# Oxygen-doped crystals and their calculated distance to the site's neighbours, change in volume per atom and substitution energy

Collected here are the distance to the site's neighbours, change in volume per atom and substitution energy of 9 oxygen-doped crystals. None of the values is taken from experiment, since each was obtained in an rVV10 calculation with the unnamed code.

```
crystal	crystal structure	defect	mean distance to neighbours (Å)	change in volume (%)	substitution energy (eV)
BP	R3m	O-doped, cell of 50 atoms	1.5802	-2.68	-0.16
MnCl2	R-3m	O-doped, cell of 36 atoms	1.9713	-1.83	-0.11
GeSe	Pnma	O-doped, cell of 32 atoms	2.0423	-1.48	-1.45
TaS2	P6_3/mmc	O-doped, cell of 24 atoms	2.1002	-1.46	-1.77
WMo3S8	P-6m2	O-doped, cell of 36 atoms	2.1049	-1.18	-1.30
InSbS	C2/m	O-doped, cell of 36 atoms	2.1780	-1.08	-0.99
BN	P-6m2	O-doped, cell of 48 atoms	1.4954	-0.61	1.33
C	P6_3/mmc	O-doped, cell of 36 atoms	1.4965	-0.61	2.88
W2N3	P6_3/mmc	O-doped, cell of 40 atoms	2.0890	0.00	-3.09
```

On the whole, the distance to the site's neighbours is smaller where the substitution energy is higher, even if not every pair of crystals follows this pattern. An exception to the trend appears when O-doped InSbS is compared with O-doped W2N3. The substitution energy of O-doped InSbS, -0.99 eV, is higher than that of O-doped W2N3, -3.09 eV, and still its distance to the site's neighbours is larger, 2.1780 Å against 2.0890 Å. The calculated distance to the site's neighbours reaches its largest value for O-doped InSbS, namely 2.1780 Å, and its smallest for O-doped BN, namely 1.4954 Å. Each defect is taken as neutral, and its energy is counted for atoms exchanged with the pure elements.